# Calculated density and band gap of crystals of space group I-42m that contain phosphorus

The density and band gap below were calculated for 7 crystals of space group I-42m that contain phosphorus with r2SCAN, using VASP 6.6.1.

| crystal | density (g/cm³) | band gap (eV) |
|---|---|---|
| Li2AgPSe4 | 4.198 | 1.650 |
| In4As3P | 5.343 | 0.311 |
| ZnIn2SnP4 | 4.624 | 1.090 |
| Al4As3P | 3.395 | 1.705 |
| Ga4AsPN2 | 5.362 | 0.000 |
| Au3PTe4 | 7.935 | 0.000 |
| Ga4As3P | 5.027 | 1.278 |

The highest density belongs to Au3PTe4 (7.935 g/cm³), the lowest to Al4As3P (3.395 g/cm³). As band gap rises, density mostly falls. Against this tendency, the band gap of Ga4As3P exceeds that of ZnIn2SnP4 (1.278 eV against 1.090 eV), while its density is higher: 5.027 g/cm³ against 4.624 g/cm³. Density rises at each step down the group: Al4As3P 3.395 g/cm³, Ga4As3P 5.027 g/cm³, In4As3P 5.343 g/cm³.